Calculated values of the change in volume per atom and distance to the site's neighbours are reported here for 13 point defects in crystals that contain chromium. All calculations used SevenNet-0 as implemented in SevenNet.

```
crystal    crystal structure                                            defect  change in volume (%)  mean distance to neighbours (Å)
CrCuS2                   R3m                        Br-doped, cell of 28 atoms                  2.34                           2.8124
CrAl2Fe               P4/mmm                        Mo-doped, cell of 32 atoms                  1.48                           2.7944
Cr4AlCuS8              F-43m                        Sb-doped, cell of 28 atoms                  2.69                           2.6509
NbCr2            cubic Laves                        Ti-doped, cell of 24 atoms                  1.43                           2.5487
YCrO4                 I4_1/a                        La-doped, cell of 24 atoms                  2.91                           2.4960
Cr2Se3                   R-3                                          12.5% Co                 −3.45                           2.4788
CrW2MoN4               P-3m1                         V-doped, cell of 32 atoms                 −0.93                           2.2206
Nb2Cr2CN                P4mm                        Ta-doped, cell of 24 atoms                 −0.14                           2.1965
CrW2MoC4                Pmm2                                            25% Re                 −0.64                           2.1489
CrMoC2              P6_3/mmc                                            25% Co                 −0.32                           2.0953
Cr2Mo2CN3               P3m1                                           12.5% V                  0.20                           2.0943
Cr23C6                 Fm-3m                         N-doped, cell of 29 atoms                 −0.28                           2.0809
CrF2                  P2_1/c  12.5% O, −1.2% biaxial strain in the (100) plane                 −6.10                           1.9252
```

Of all entries, the change in volume per atom is largest for La-doped YCrO4, at 2.91 %, and smallest for CrF2 with 12.5% O, at −6.10 %. In general, the change in volume per atom is larger where the distance to the site's neighbours is larger, although the trend is not strict. The tendency does not hold for Cr2Se3 with 12.5% Co compared with Cr2Mo2CN3 with 12.5% V. Although the distance to the site's neighbours of Cr2Se3 with 12.5% Co is larger, 2.4788 Å as opposed to 2.0943 Å, its change in volume per atom of −3.45 % is smaller than the 0.20 % of Cr2Mo2CN3 with 12.5% V. The comparison of Mo-doped CrAl2Fe with La-doped YCrO4 yields a further exception. Of the two, Mo-doped CrAl2Fe has the larger distance to the site's neighbours, 2.7944 Å as opposed to 2.4960 Å. Its change in volume per atom, however, is smaller: 1.48 % for Mo-doped CrAl2Fe against 2.91 % for La-doped YCrO4.